## Lattice parameter a, bulk modulus and elastic constant C11 of crystals of space group P3m1

The workflow computed lattice parameter a, bulk modulus and elastic constant C11 for 16 crystals of space group P3m1. It used GFN1-xTB as the method and tblite as the program. The results are collected in the following table.

| crystal | a (Å) | bulk modulus (GPa) | C11 (GPa) |
|---|---|---|---|
| Si4SnC3 | 3.3681 | 136.71 | 216 |
| AlGa2P3 | 3.9711 | 69.22 | 126 |
| Al4As3P | 3.9231 | 67.97 | 112 |
| GaAl3As4 | 3.9638 | 64.57 | 106 |
| In3AsP2 | 4.2419 | 62.29 | 95 |
| Al3AsP2 | 3.9308 | 69.44 | 123 |
| Ga2AsP | 4.0217 | 63.18 | 112 |
| AlGa2In3P6 | 4.0611 | 69.84 | 110 |
| Si5PbC6 | 3.2348 | 183.80 | 357 |
| Ga3In3AsP5 | 4.0874 | 67.30 | 103 |
| Al3In3AsP5 | 4.0509 | 66.67 | 103 |
| Ge4SnC3 | 3.5132 | 107.49 | 162 |
| Ga3AsP2 | 4.0201 | 64.88 | 118 |
| Si5Ge6Sn | 4.0688 | 72.15 | 119 |
| SiGe3Sn2 | 4.2097 | 64.23 | 84 |
| SiGe11 | 4.0711 | 70.17 | 121 |

For Si5PbC6, the elastic constant C11 is 357 GPa. No other crystal in the table reaches this value. At the other end, SiGe3Sn2 has the lowest elastic constant C11, 84 GPa. As a rule, the elastic constant C11 is higher in crystals whose bulk modulus is higher. Ga3In3AsP5 and Ga2AsP are an example of an exception. Although the bulk modulus of Ga3In3AsP5 is higher, at 67.30 GPa against 63.18 GPa, its elastic constant C11 is lower, at 103 GPa against 112 GPa. The series Al3AsP2 123 GPa, Ga3AsP2 118 GPa, In3AsP2 95 GPa replaces one element by the next one down its group. Each step lowers the elastic constant C11. Consider the 3 crystals that contain carbon. Their elastic constant C11 averages 245 GPa. The remaining crystals average 110 GPa.